Table of volume per atom, band gap and formation energy for crystals that contain hydrogen

Here 10 crystals that contain hydrogen are compared by their volume per atom, band gap and formation energy, each value calculated with PBEsol as implemented in SIESTA 5.4.2.

| crystal | structure | volume per atom (Å³) | band gap (eV) | formation energy (eV/atom) |
|---|---|---|---|---|
| Mn2HN | R-3m | 7.360 | 0.000 | -0.4638 |
| MgH2 | Pa-3 | 9.179 | 2.507 | -0.2478 |
| LiSrH3 | cubic perovskite | 10.726 | 1.603 | -0.6646 |
| Ca2HgH6 | I4/mmm | 10.919 | 0.000 | -0.3823 |
| GaH2F | P4/mmm | 11.636 | 0.000 | -0.7465 |
| Na3LiH4 | Pm-3m | 12.534 | 3.398 | -0.3041 |
| BaLiPdH3 | P6_3/mmc | 14.198 | 1.248 | -0.5855 |
| Na2HCl | R-3m | 18.441 | 3.912 | -1.0945 |
| K4NiPtH4 | P4/mmm | 19.004 | 0.000 | -0.1486 |
| BaAlGeH | P3m1 | 20.846 | 0.634 | -0.6513 |

For this set, knowing band gap tells us little about formation energy.

Measured band gaps are usually larger than those calculated with PBEsol.